We look at the volume per atom and density of states near the Fermi level of 9 crystals of space group P-3m1 that contain selenium. The numbers are calculated, not measured. The method is LDA, and the program is VASP 6.6.1. The mean atomic mass is not a calculated result. It follows directly from the formula.

```
crystal,volume per atom (Å³),DOS within 0.2 eV of the Fermi level (states/eV per atom),mean atomic mass (u)
LiTiSe2,17.14,0.548,53.2
Zr2HfSe6,22.14,0.318,92.8
ZrTiSe4,21.58,0.260,75.8
Ga2Ge2Se5,20.90,0.216,75.5
GeSeS,20.26,0.216,61.2
PtSnSe4,21.84,0.199,104.9
Cd3SeS2,20.04,0.196,80.1
HfPtSe4,21.66,0.162,114.9
Ge2SnTe2Se,25.45,0.033,99.7
```

The volume per atom is largest for Ge2SnTe2Se (25.45 Å³). It is smallest for LiTiSe2 (17.14 Å³). The volume per atom and the mean atomic mass tend to go together. A larger volume per atom mostly comes with a higher mean atomic mass. An exception appears with Zr2HfSe6 and HfPtSe4. Of the two, Zr2HfSe6 has the larger volume per atom: 22.14 Å³ versus 21.66 Å³. Its mean atomic mass, however, is lower: 92.8 u versus 114.9 u. Compare ZrTiSe4 with PtSnSe4. The volume per atom is almost equal, 21.58 Å³ against 21.84 Å³. The mean atomic mass, however, is 75.8 u against 104.9 u.